### Table of mean nearest-neighbour distance and surface energy for films with (11-20) faces

We calculate the mean nearest-neighbour distance and surface energy of 12 films with (11-20) faces with MACE-MPA-0 in MACE, and the table below gives the results.

```
crystal,crystal structure,film,mean nearest-neighbour distance (Å),surface energy (J/m²)
Ti2CO(11-20),R-3m,6.0 Å,2.04,2.671
Zr2HfNbN4(11-20),P-6m2,7.7 Å,2.16,2.147
FeCoSi4(11-20),R-3m,7.5 Å,2.29,1.536
AlNiCu2(11-20),P3m1,8.0 Å,2.42,1.434
TiAl2Co(11-20),R3m,7.1 Å,2.43,1.404
PtSn(11-20),NiAs type,6.2 Å,2.71,0.911
MgZn2HgO4(11-20),P3m1,8.4 Å,1.98,0.653
GaIn3As4(11-20),R3m,4.3 Å,2.55,0.406
ZnSnSb2(11-20),R3m,8.9 Å,2.72,0.340
In2SbP(11-20),R-3m,8.0 Å,2.76,0.310
SnPb2Te2Se(11-20),P-3m1,8.9 Å,2.95,0.191
LiInS2(11-20),R3m,3.8 Å,2.47,0.184
```

The mean nearest-neighbour distance ranges from 1.98 Å for MgZn2HgO4(11-20) to 2.95 Å for SnPb2Te2Se(11-20). Crystals with a larger mean nearest-neighbour distance mostly have a lower surface energy. The tendency does not hold for FeCoSi4(11-20) and MgZn2HgO4(11-20). Although FeCoSi4(11-20) has the larger mean nearest-neighbour distance of the two, 2.29 Å against 1.98 Å, its surface energy of 1.536 J/m² is higher than the 0.653 J/m² of MgZn2HgO4(11-20).